The table lists the minimum direct gap, electron affinity and ionisation energy of 8 films that contain mercury, calculated with PBE in VASP 6.6.1.

```
crystal               crystal structure                    film  minimum direct gap (eV)  electron affinity (eV)  ionisation energy (eV)
Zn3HgS4(010)                         Cm                   5.9 Å                      2.1                   3.990                    6.07
Na2HgO2(110)                          –  7 Å, Hg at the surface                      1.9                   2.870                    4.79
Cd2Hg2SeS3(11-20)                  P3m1                   6.4 Å                      1.6                   4.318                    5.90
CdHg2Te2S(11-20)                   P3m1                   4.5 Å                      1.5                   3.797                    5.34
Hg5Te2Se2S(11-20)                   R3m                   4.5 Å                      1.2                   4.128                    5.32
ZnCdHgTe3(010)                        –  9 Å, Te at the surface                      1.1                   4.061                    5.12
Zn2Cd2Hg2Te3Se3(010)                  –  9 Å, Se at the surface                      0.8                   4.550                    5.36
CdHg4Se5(100)                     I-4m2                   6.6 Å                      0.7                   4.640                    5.35
```

Crystals with a larger electron affinity mostly have a smaller minimum direct gap. Cd2Hg2SeS3(11-20) departs from this tendency: its electron affinity is larger than that of ZnCdHgTe3(010) (4.318 eV against 4.061 eV), yet its minimum direct gap is larger (1.6 eV against 1.1 eV).